Below are 18 crystals that contain gallium. The columns give their elastic constant C44, elastic constant C33 and bulk modulus. These values come from MACE-MPA-0 calculations in MACE. The column for mean atomic mass needs no calculation. It follows directly from the formula.

```
crystal               C44 (GPa)  C33 (GPa)  bulk modulus (GPa)  mean atomic mass (u)
ScAlGa2O6 (P-6m2)          78.7     291.22              170.46                 30.74
GaInP2 (R3m)               30.6     135.64               70.28                 61.62
Al2Ga2PN3 (P3m1)           64.8     276.47              134.35                 33.30
Ga3InSb4 (P3m1)            21.0      93.61               46.45                101.38
Ga5AsP4 (R3m)              37.4     146.76               78.57                 54.74
GaBAsN (P3m1)              39.8     200.17               94.12                 42.37
Ga2SiS (I-42d)             31.0      79.23               62.99                 49.90
Ga2B2Sb3P (R3m)            29.9     126.89               70.54                 69.67
Sc2Ga4FeGe2 (I4/mmm)       35.4     159.33               88.25                 63.32
TiAl2GaO6 (R3)             83.2     302.51              200.54                 26.75
YGaN2 (P3m1)               41.5     139.57               96.13                 46.66
GaBP2 (P3m1)               45.6     248.70               93.49                 35.62
TiGaCo2 (P4/mmm)           96.7     223.56              173.00                 58.86
Al7GaNi4 (R3m)             45.9     176.33              106.22                 41.11
Al5GaAg6O12 (P-31m)        30.9     461.42              155.26                 43.49
AlGa3SbAs3 (P3m1)          23.4     125.34               56.78                 72.83
GaInAg2O4 (P-6m2)          17.9     333.57              111.47                 58.03
SrGaGeH (P3m1)             35.8      63.07               45.48                 57.75
```

Crystals with a higher bulk modulus mostly have a higher elastic constant C33 as well. This is a tendency, not a strict rule. Compare TiGaCo2 with GaInAg2O4. The bulk modulus is higher for TiGaCo2, at 173.00 GPa against 111.47 GPa. The elastic constant C33 of TiGaCo2, 223.56 GPa, is nevertheless lower than that of GaInAg2O4, 333.57 GPa. Al7GaNi4 and GaBP2 likewise go against the tendency. The bulk modulus of Al7GaNi4 (106.22 GPa) is higher than that of GaBP2 (93.49 GPa). Even so, the elastic constant C33 of Al7GaNi4 (176.33 GPa) is lower than that of GaBP2 (248.70 GPa).